This table gives surface energy and band gap for 11 films that contain sulfur. They were computed in the unnamed code at the PBEsol level.

```
crystal           crystal structure    film  surface energy (J/m²)  band gap (eV)
MgZn2CdS4(11-20)               P3m1   5.9 Å                    0.5          2.533
InS(010)                       Pnnm  10.7 Å                    0.8          0.000
Ti2CS(11-20)               P6_3/mmc   7.9 Å                    2.5          0.000
Mg2SnS3(010)                   Immm   8.2 Å                    0.3          1.052
PbS(001)                  rock salt  11.8 Å                    0.2          1.143
Mg4Se3S(11-20)                P-6m2   4.5 Å                    0.4          2.655
SrSnS2(010)                  P2_1/c   5.8 Å                    0.3          1.498
Cd6TeS5(100)                     C2   6.3 Å                    0.4          1.499
CuSiAsS(11-20)                  R3m   7.5 Å                    0.6          0.424
TaNb3S8(100)                   Cmmm   4.2 Å                    0.9          0.000
AlAgS2(11-20)                  P3m1   5.2 Å                    0.7          0.856
```

The mean band gap is 2.080 eV for the 3 crystals that contain magnesium and 0.677 eV for the others. Where the surface energy is higher, the band gap is mostly smaller.

The tendency does not hold for MgZn2CdS4(11-20) and Mg2SnS3(010). Although the surface energy of MgZn2CdS4(11-20), 0.5 J/m², is higher than that of Mg2SnS3(010), 0.3 J/m², its band gap of 2.533 eV is larger than the 1.052 eV of Mg2SnS3(010). The same holds for Mg4Se3S(11-20) and PbS(001): although the surface energy of Mg4Se3S(11-20) is higher, at 0.4 J/m² against 0.2 J/m² for PbS(001), the band gap of Mg4Se3S(11-20) is larger, at 2.655 eV against 1.143 eV.